## Volume per atom and maximum zone-centre phonon frequency without LO shift of crystals of space group Amm2

The table lists the volume per atom and maximum zone-centre phonon frequency without LO shift of 16 crystals of space group Amm2, calculated with SevenNet-0 in SevenNet. Unlike the other columns, the mean atomic mass was not calculated but taken from the formula.

```
crystal     mean atomic mass (u)  volume per atom (Å³)  max. phonon at Γ, no LO shift (cm⁻¹)
Au2PbSbP                   150.8                26.496                                   350
FeAuSe2                    102.7                22.535                                   297
ScBSb2                      74.8                21.535                                   592
YZrPt2                     142.6                20.912                                   142
TaPb2BiO6                   90.0                17.743                                   778
Zn3Pt10Sn3                 156.4                16.523                                   177
ZrNbSi4                     49.4                16.077                                   362
ScSn2BiO6                   58.7                15.777                                   581
Sr3ZnHF7                    38.5                15.734                                   904
ScBP2                       29.4                15.611                                   832
Hf2VRu3Si3                  88.4                15.083                                   430
LiYZr2O6                    37.4                14.454                                   768
BaSrTa2O6                   68.3                14.040                                   451
CaHf2PbO6                   70.0                13.915                                   758
Fe3NiPdPt                   88.0                13.099                                   263
K2TiWO6                     40.6                12.870                                   791
```

Crystals with a higher maximum zone-centre phonon frequency without LO shift tend to have a lower mean atomic mass. The tendency does not hold for TaPb2BiO6 and ZrNbSi4. Although TaPb2BiO6 has a higher maximum zone-centre phonon frequency without LO shift, 778 cm⁻¹ compared with 362 cm⁻¹, its mean atomic mass of 90.0 u is higher than the 49.4 u of ZrNbSi4. Of all crystals listed, Sr3ZnHF7 has the highest maximum zone-centre phonon frequency without LO shift (904 cm⁻¹), while YZrPt2 has the lowest maximum zone-centre phonon frequency without LO shift (142 cm⁻¹). A mean maximum zone-centre phonon frequency without LO shift of 194 cm⁻¹ is found for the 3 crystals that contain platinum, while the other crystals average 607 cm⁻¹.